This table reports calculated band gaps for 18 crystals that contain oxygen. The calculations were made with LDA in GPAW. Unlike the other columns, the mean atomic mass was not calculated but derived from the formula of each crystal. As is usual for LDA, the calculated band gaps are likely somewhat smaller than measured ones.

\begin{tabular}{lrrr}
\hline
crystal & structure & mean atomic mass (u) & band gap (eV) \\
\hline
Sr2CaTa3O9 & Cmmm & 60 & 0.00 \\
VWO5 & Amm2 & 45 & 0.00 \\
SrRuO3 & I4/mcm & 47 & 0.00 \\
Sr2ZrNbS2O4 & I4/m & 49 & 0.00 \\
SrCd3O4 & Pm-3m & 61 & 0.00 \\
Cu2SiO4 & I-42m & 31 & 0.00 \\
CrWMo2O12 & Imm2 & 39 & 0.33 \\
NbAlPb2O6 & P4/mmm & 63 & 0.72 \\
CeTeO & half-Heusler & 95 & 0.73 \\
ZrSiGe2O6 & P4/mmm & 36 & 1.10 \\
TaAlPb2O6 & P4/mmm & 72 & 1.34 \\
In2O3 & R-3c & 56 & 1.34 \\
MgZrO3 & Amm2 & 33 & 1.96 \\
TiSnO4 & I-4m2 & 38 & 2.42 \\
Sr2MgWO6 & I4/m & 48 & 3.03 \\
Ba2TiSnO6 & Fm-3m & 54 & 3.13 \\
ZrHf2SiO8 & Amm2 & 50 & 3.40 \\
Li3NbO4 & I-43m & 22 & 4.12 \\
\hline
\end{tabular}

Sorting the crystals by mean atomic mass does not bring their band gaps into any recognizable pattern.